The table below lists the surface energy and mean nearest-neighbour distance of 14 films with (11-20) faces. All values were calculated with PET-OMat-S in UPET.

```
crystal,crystal structure,film,surface energy (J/m²),mean nearest-neighbour distance (Å)
ZrHfSe4(11-20),R-3m,9.9 Å,-0.369,2.64
Cu3Ag2BrCl4(11-20),R3m,3.9 Å,0.044,2.33
Fe2TeSe(11-20),P-6m2,8.0 Å,0.152,2.49
Pb2SeS(11-20),R-3m,4.3 Å,0.179,2.76
Cd5Se2S3(11-20),R3m,6.4 Å,0.331,2.55
MnTe(11-20),NiAs type,6.3 Å,0.481,2.72
CaAl2GaAs(11-20),P3m1,6.3 Å,0.650,2.66
MgSiN2(11-20),R3m,4.6 Å,1.292,1.77
CoNiSi4(11-20),R-3m,5.6 Å,1.518,2.31
TiSiC2(11-20),P6_3mc,4.8 Å,1.801,1.87
Hf4Al2CN(11-20),P-3m1,6.4 Å,1.935,2.27
ZrTiN2(11-20),P-6m2,4.6 Å,2.097,2.01
ZrMoCN(11-20),P3m1,7.5 Å,2.247,2.11
Sc2TaNbN4(11-20),P-6m2,4.6 Å,2.543,2.04
```

As a rough trend, the surface energy is lower for crystals whose mean nearest-neighbour distance is larger. MnTe(11-20) and Cu3Ag2BrCl4(11-20) go against this tendency. MnTe(11-20) has the larger mean nearest-neighbour distance of the two (2.72 Å against 2.33 Å), but its surface energy (0.481 J/m²) is higher than that of Cu3Ag2BrCl4(11-20) (0.044 J/m²). Cu3Ag2BrCl4(11-20) and CoNiSi4(11-20) are almost equal in mean nearest-neighbour distance, at 2.33 Å and 2.31 Å, yet they differ clearly in surface energy, which is 0.044 J/m² for Cu3Ag2BrCl4(11-20) and 1.518 J/m² for CoNiSi4(11-20).